The table below gives the maximum zone-centre phonon frequency without LO shift, Poisson's ratio, density and elastic constant C13 of 9 crystals of space group R-3m, as calculated with PET-MAD-S 1.6 in UPET 0.3.1.

```
crystal    max. phonon at Γ, no LO shift (cm⁻¹)  Poisson's ratio  density (g/cm³)  C13 (GPa)
CsRbH2                                      717             0.15             3.12       6.06
Tl2BrCl                                     121             0.37             6.18      18.40
MoGeO2                                      549             0.30             7.11      31.02
SrZrAs2                                     209             0.21             5.46      42.71
Ag2BrF                                      168             0.40             6.97      43.38
Ti2GaC                                      627             0.21             5.41      62.80
CdAu4                                       143             0.44            16.41     100.59
NbMo3                                       225             0.29             9.74     124.05
Ta2Nb2WC5                                   627             0.27            11.91     191.48
```

Crystals with a higher density tend, on the whole, to have a higher elastic constant C13 as well. An exception is found in MoGeO2 and Ti2GaC. The density of MoGeO2 is higher (7.11 g/cm³ against 5.41 g/cm³), but its elastic constant C13, at 31.02 GPa, is lower than that of Ti2GaC, at 62.80 GPa. Of the crystals in the table, Ta2Nb2WC5 has the highest elastic constant C13, at 191.48 GPa, and CsRbH2 the lowest, at 6.06 GPa.